My calculations with r2SCAN in the unnamed code gave the gap between filled and empty levels, change in volume per atom and distance to the site's neighbours of the 8 point defects in crystals that contain oxygen shown in the table.

| crystal | crystal structure | defect | gap between filled and empty levels (eV) | change in volume (%) | mean distance to neighbours (Å) |
|---|---|---|---|---|---|
| ZnGeO3 | Pnma | Si-doped, cell of 40 atoms | 2.922 | -1.4 | 1.82 |
| Mg2ZnCdO4 | Cm | Ga-doped, cell of 32 atoms | 0.000 | -1.0 | 2.06 |
| In2O3 | R-3c | Ge-doped, cell of 40 atoms | 0.000 | -0.9 | 1.97 |
| Y2O3 | P-3m1 | Al-doped, cell of 45 atoms | 4.750 | -0.5 | 2.38 |
| Ba2LaRuO6 | P-1 | N-doped, cell of 40 atoms | 0.466 | 0.4 | 1.67 |
| ZrO2 | I4_1/amd | 5% F | 0.000 | 0.8 | 2.25 |
| CaTiO3 | Pnma | S-doped, cell of 40 atoms | 2.424 | 4.3 | 2.28 |
| NaNO3 | R-3c | Ge-doped, cell of 30 atoms | 0.129 | 4.5 | 1.69 |

As far as this table shows, the distance to the site's neighbours does not follow the gap between filled and empty levels in any obvious way.